## Crystals that contain oxygen: cohesive energy and density

We now look at 7 crystals that contain oxygen. Their cohesive energy and density, as given below, come from r2SCAN calculations carried out in the unnamed plane-wave code.

```
crystal	structure	cohesive energy (eV/atom)	density (g/cm³)
HfO2	Pca2_1	7.8	10.5
HfSiO4	I4_1/amd	7.2	7.0
BaZrO3	cubic perovskite	6.8	6.2
PbZrO3	Amm2	6.1	7.8
InGaZnO4	R3m	4.5	6.4
NiO2	R-3m	4.3	4.9
Li2O	antifluorite	4.0	2.1
```

The highest cohesive energy in the table belongs to HfO2 (7.8 eV/atom). The lowest cohesive energy belongs to Li2O (4.0 eV/atom). Crystals with a higher cohesive energy mostly have a higher density as well, although this is a tendency rather than a strict rule. An exception appears with HfSiO4 and PbZrO3. The density of HfSiO4 is lower (7.0 g/cm³, against 7.8 g/cm³ for PbZrO3), even though HfSiO4 has the higher cohesive energy (7.2 eV/atom, against 6.1 eV/atom).